## Calculated densities of states near the Fermi level for crystals of space group P3m1

For 15 crystals of space group P3m1, the densities of states near the Fermi level were calculated at the SCAN level in GPAW. The results are tabulated below. All calculations used structures previously relaxed at the r2SCAN level. The mean atomic mass column was taken from the formula, not from the calculations.

```json
[
  {"crystal": "Ge4SnPb", "mean atomic mass (u)": 102.7, "DOS within 0.2 eV of the Fermi level (states/eV per atom)": 0.115},
  {"crystal": "MgVN2", "mean atomic mass (u)": 25.8, "DOS within 0.2 eV of the Fermi level (states/eV per atom)": 0.319},
  {"crystal": "GaAuPd2Sn", "mean atomic mass (u)": 119.6, "DOS within 0.2 eV of the Fermi level (states/eV per atom)": 0.373},
  {"crystal": "Ge3C", "mean atomic mass (u)": 57.5, "DOS within 0.2 eV of the Fermi level (states/eV per atom)": 0.149},
  {"crystal": "Hg2PCl", "mean atomic mass (u)": 116.9, "DOS within 0.2 eV of the Fermi level (states/eV per atom)": 0.135},
  {"crystal": "ZrHfSiN3", "mean atomic mass (u)": 56.6, "DOS within 0.2 eV of the Fermi level (states/eV per atom)": 0.328},
  {"crystal": "In2Cu2Au", "mean atomic mass (u)": 110.7, "DOS within 0.2 eV of the Fermi level (states/eV per atom)": 0.246},
  {"crystal": "Si3Sn", "mean atomic mass (u)": 50.7, "DOS within 0.2 eV of the Fermi level (states/eV per atom)": 0.056},
  {"crystal": "MoSiC2", "mean atomic mass (u)": 37.0, "DOS within 0.2 eV of the Fermi level (states/eV per atom)": 0.283},
  {"crystal": "Ge2Pb5C3", "mean atomic mass (u)": 121.7, "DOS within 0.2 eV of the Fermi level (states/eV per atom)": 0.208},
  {"crystal": "In2Ni2Au", "mean atomic mass (u)": 108.8, "DOS within 0.2 eV of the Fermi level (states/eV per atom)": 0.501},
  {"crystal": "ZrHfTiN3", "mean atomic mass (u)": 59.9, "DOS within 0.2 eV of the Fermi level (states/eV per atom)": 0.342},
  {"crystal": "In2AuPd2", "mean atomic mass (u)": 127.9, "DOS within 0.2 eV of the Fermi level (states/eV per atom)": 0.373},
  {"crystal": "Ge4SnC", "mean atomic mass (u)": 70.2, "DOS within 0.2 eV of the Fermi level (states/eV per atom)": 0.144},
  {"crystal": "InBSbN", "mean atomic mass (u)": 65.3, "DOS within 0.2 eV of the Fermi level (states/eV per atom)": 0.118}
]
```

Of all entries, In2Ni2Au had the highest density of states near the Fermi level (0.501 states/eV per atom) and Si3Sn the lowest (0.056 states/eV per atom). No clear relation between the density of states near the Fermi level and the mean atomic mass was found in this table.